**Calculated net spin moments per atom of crystals of space group C222**

For 10 crystals of space group C222, the table gives the net spin moments per atom obtained from r2SCAN calculations in VASP. The crystal structures had been relaxed with PBEsol before these calculations. From the formula alone follows the mean atomic mass, which is therefore not a calculated quantity.

\begin{tabular}{lrr}
\hline
crystal & net moment per atom (μB) & mean atomic mass (u) \\
\hline
Ti3VO8 & 0.08 & 27 \\
Ti2NbO6 & 0.11 & 32 \\
HfTi2WO8 & 0.17 & 49 \\
Hf2TiVO8 & 0.08 & 49 \\
TaNbV2O8 & 0.33 & 42 \\
Ti3WO8 & 0.13 & 38 \\
Hf2TiWO8 & 0.16 & 60 \\
Hf3VO8 & 0.08 & 60 \\
HfTiV2O8 & 0.17 & 38 \\
HfV2MoO8 & 0.33 & 42 \\
\hline
\end{tabular}

Between the mean atomic mass and the net spin moment per atom, no clear relation can be seen in these results. Averaged over the 7 crystals that contain titanium, the net spin moment per atom comes to 0.13 μB. For the others the mean is 0.25 μB.